# Computed lattice parameter a and density of crystals with the zinc-blende structure

Calculations with r2SCAN+rVV10 in the unnamed plane-wave code gave the lattice parameter a and density for 7 crystals with the zinc-blende structure, which are tabulated below.

\begin{tabular}{lrr}
\hline
crystal & a (Å) & density (g/cm³) \\
\hline
BSb & 5.24 & 6.1 \\
ZrC & 5.08 & 5.2 \\
SnC & 5.04 & 6.8 \\
ZnO & 4.54 & 5.8 \\
HgSe & 6.15 & 8.0 \\
BiI & 7.44 & 5.4 \\
InGe & 6.12 & 5.4 \\
\hline
\end{tabular}

The extremes of the density were 8.0 g/cm³ for HgSe and 5.2 g/cm³ for ZrC. The lattice parameter a and the density did not follow each other in any evident way. Despite a similar lattice parameter a, 6.15 Å for HgSe and 6.12 Å for InGe, their density differed markedly, at 8.0 g/cm³ and 5.4 g/cm³.